This table covers 7 crystals that contain lead. Their formation energy, elastic constant C44 and elastic constant C12 were calculated with PET-OMat-S using UPET.

| crystal | structure | formation energy (eV/atom) | C44 (GPa) | C12 (GPa) |
|---|---|---|---|---|
| CdPbP2 | I-42d | 0.091 | 29.7 | 39 |
| SnPbTe2 | R-3m | -0.353 | 34.2 | 19 |
| PtSnPb4C4 | P3m1 | 1.111 | 3.1 | 41 |
| ZnPb2Te2Se | I4/mmm | -0.321 | 7.6 | 27 |
| Si7Ge2Pb | R3m | 0.159 | 30.0 | 37 |
| PbSe | rock salt | -0.567 | 12.9 | 11 |
| GeSnPb2 | P3m1 | 0.213 | 7.0 | 20 |

Crystals with a higher elastic constant C12 tend to have a higher formation energy as well. Against the trend, CdPbP2 combines a higher elastic constant C12 than GeSnPb2 (39 GPa versus 20 GPa) with a lower formation energy (0.091 eV/atom versus 0.213 eV/atom). Between PbSe, at -0.567 eV/atom, and PtSnPb4C4, at 1.111 eV/atom, lie all other formation energies of the table. A mean formation energy of 0.324 eV/atom holds for the 3 crystals that contain tin. For the remaining crystals it is -0.159 eV/atom.